# Table of minimum direct gap, density and minimum optical phonon frequency for crystals that contain tellurium

Below are 9 crystals that contain tellurium with their minimum direct gap, density and minimum optical phonon frequency. The values come from r2SCAN calculations in the unnamed plane-wave code.

| crystal | structure | minimum direct gap (eV) | density (g/cm³) | min. optical phonon at Γ (cm⁻¹) |
|---|---|---|---|---|
| MgZnTe2 | P3m1 | 1.8 | 4.593 | 41 |
| Mg3HgTe4 | P-43m | 1.6 | 4.758 | 33 |
| RbInTe2 | I4/mcm | 1.7 | 5.056 | 48 |
| YCuTe2 | I-42d | 1.5 | 5.103 | 42 |
| Cd3TeSe2 | Cmc2_1 | 1.1 | 5.584 | 32 |
| Ga2Ag2TeSe3 | Fmm2 | 0.1 | 5.705 | 30 |
| CdAg2SnTe4 | I-42m | 0.1 | 5.851 | 28 |
| In2CuAgTe4 | I-4 | 0.4 | 5.886 | 40 |
| TiCu2HgTe4 | I-42m | 0.3 | 6.354 | 35 |

The minimum direct gap tends to fall as the density rises. Compare In2CuAgTe4 with Ga2Ag2TeSe3: the density is 5.886 g/cm³ and 5.705 g/cm³ respectively, so In2CuAgTe4 has the higher density, yet its minimum direct gap is larger (0.4 eV against 0.1 eV).

Splitting the table, the 3 crystals that contain silver average 5.814 g/cm³ in density, while the others average 5.241 g/cm³. The highest density belongs to TiCu2HgTe4 (6.354 g/cm³) and the lowest to MgZnTe2 (4.593 g/cm³).